Poisson's ratio, minimum direct gap and shear modulus of crystals of space group P3m1

Here we list 15 crystals of space group P3m1 together with their Poisson's ratio, minimum direct gap and shear modulus. The values are results of r2SCAN calculations that we run in the unnamed plane-wave code.

```
crystal     Poisson's ratio  minimum direct gap (eV)  shear modulus (GPa)
Ca2CdHgS4              0.42                     1.21                  8.4
CdHg2S3                0.38                     0.24                 15.4
BeCd5Se3S3             0.37                     1.10                 16.7
SrCeO3                 0.36                     2.28                 33.2
BeCdHgSe3              0.36                     0.65                 17.2
Mg3Te2Se               0.34                     2.52                 14.7
MgZnSe2                0.33                     2.24                 21.5
MgHfN2                 0.32                     3.69                 76.0
AlIn3N4                0.32                     0.59                 64.5
Zn5CdTe5S              0.31                     0.67                 21.8
MgGeN2                 0.27                     0.64                 78.9
ZnBeTeSe               0.26                     1.84                 35.4
Ga3InP4                0.25                     1.26                 48.8
Si5Ge                  0.21                     1.76                 67.1
AlB2SbP2               0.20                     0.79                 80.3
```

We find no clear link between Poisson's ratio and minimum direct gap in these data. The 4 crystals that contain magnesium have a mean minimum direct gap of 2.27 eV, the others one of 1.13 eV. The minimum direct gap ranges from 0.24 eV for CdHg2S3 to 3.69 eV for MgHfN2.